### Calculated density and mean nearest-neighbour distance for crystals of space group Pm

Let's look at 11 crystals of space group Pm. We use GPAW 26.7.0 with PBEsol to calculate their density and mean nearest-neighbour distance, and the table sums them up. We don't compute the mean atomic mass. It follows directly from the chemical formula.

```
crystal       density (g/cm³)  mean atomic mass (u)  mean nearest-neighbour distance (Å)
PdIr3Si3Ge              11.97                105.00                               2.4116
Hf2TiNiSi4               7.79                 71.98                               2.4374
TaWTe3Se                 9.54                137.76                               2.6933
TaNbW2Te8                9.20                138.53                               2.7471
Zn3Au3GeSn              11.50                122.30                               2.6382
Zn3Pt3Sn2               12.56                127.35                               2.6237
Ti5Nb2NiSi8              5.05                 44.28                               2.4302
Al2GaInSbAs3             4.74                 73.13                               2.5242
NiPt2RuGe4              11.51                105.06                               2.4445
Pb3Sb                   10.51                185.84                               3.2590
SiGe4Sn2Pb               5.82                 95.40                               2.5463
```

Of all these crystals, PdIr3Si3Ge shows the smallest mean nearest-neighbour distance at 2.4116 Å, while Pb3Sb reaches 3.2590 Å, the largest mean nearest-neighbour distance here. Mean nearest-neighbour distance and mean atomic mass tend to move together here: a larger mean nearest-neighbour distance usually comes with a higher mean atomic mass.

Not every pair follows it. Hf2TiNiSi4 has a mean nearest-neighbour distance of 2.4374 Å and PdIr3Si3Ge one of 2.4116 Å, but the mean atomic mass of Hf2TiNiSi4 is 71.98 u, which is lower than the 105.00 u of PdIr3Si3Ge. Another pair that doesn't fit is SiGe4Sn2Pb and NiPt2RuGe4. If you put their numbers side by side, the mean nearest-neighbour distance is 2.5463 Å for SiGe4Sn2Pb and 2.4445 Å for NiPt2RuGe4, so SiGe4Sn2Pb has the larger mean nearest-neighbour distance. The mean atomic mass, though, is 95.40 u for SiGe4Sn2Pb and 105.06 u for NiPt2RuGe4, which makes it lower for SiGe4Sn2Pb. Compare PdIr3Si3Ge and Ti5Nb2NiSi8. Their mean nearest-neighbour distance is nearly equal (2.4116 Å and 2.4302 Å), while their mean atomic mass is clearly apart (105.00 u and 44.28 u).